# Worked example: density and mean nearest-neighbour distance for crystals that contain nitrogen

The density and mean nearest-neighbour distance of 9 crystals that contain nitrogen are given below. These values come from calculations with GFN1-xTB in tblite. The calculations do not produce the mean atomic mass. That value is fixed by the composition of each crystal.

| crystal | structure | density (g/cm³) | mean atomic mass (u) | mean nearest-neighbour distance (Å) |
|---|---|---|---|---|
| Al3Ga3As5N | Pmm2 | 4.54 | 57 | 2.3518 |
| TiV2MoN4 | P-3m1 | 6.96 | 38 | 2.0414 |
| Ti8C3N | C222 | 4.75 | 36 | 2.0934 |
| Ti8N5 | P-4m2 | 5.13 | 35 | 2.0853 |
| TiN | rock salt | 5.61 | 31 | 2.0928 |
| GaB3AsN3 | Pmm2 | 3.81 | 27 | 1.5802 |
| B3AsN2 | Imm2 | 4.56 | 23 | 1.6522 |
| B2PN | Pmn2_1 | 3.14 | 17 | 1.6906 |
| B8PN7 | P3m1 | 3.36 | 13 | 1.6033 |

For Al3Ga3As5N the mean nearest-neighbour distance is 2.3518 Å, the largest value in the table. For GaB3AsN3 it is 1.5802 Å, the smallest value. A tendency appears when we sort by the mean atomic mass. As the mean atomic mass becomes higher, the mean nearest-neighbour distance mostly becomes larger. TiV2MoN4 and TiN run against this tendency. Although TiV2MoN4 has the higher mean atomic mass (38 u, compared with 31 u for TiN), its mean nearest-neighbour distance of 2.0414 Å is smaller than the 2.0928 Å of TiN.